## Debye temperature, lattice parameter a and elastic constant C12: results for crystals of space group I4/m

Below are 6 crystals of space group I4/m with their Debye temperature, lattice parameter a and elastic constant C12. We computed them with HSE06, using the unnamed code. The mean atomic mass was not computed. It is taken from each formula.

```
crystal    elastic Debye temperature (K)  mean atomic mass (u)   a (Å)  C12 (GPa)
Au4W                               180.0                 194.3  6.3510     170.84
Pt4Mo                              331.6                 175.3  6.2137     211.57
Ba2AgSbO6                          336.8                  60.0  5.5845      83.61
Ni4W                               429.9                  83.7  5.6832     188.59
Sr4CaO5                            468.8                  47.1  8.0377      54.62
CrNi4                              483.5                  57.4  5.5408     161.45
```

The highest elastic constant C12 is found for Pt4Mo (211.57 GPa), the lowest elastic constant C12 for Sr4CaO5 (54.62 GPa). Crystals with a higher mean atomic mass mostly have a higher elastic constant C12 as well. Not all crystals follow this. Au4W has a higher mean atomic mass than Pt4Mo, 194.3 u against 175.3 u. Its elastic constant C12, 170.84 GPa, is still lower than the 211.57 GPa of Pt4Mo.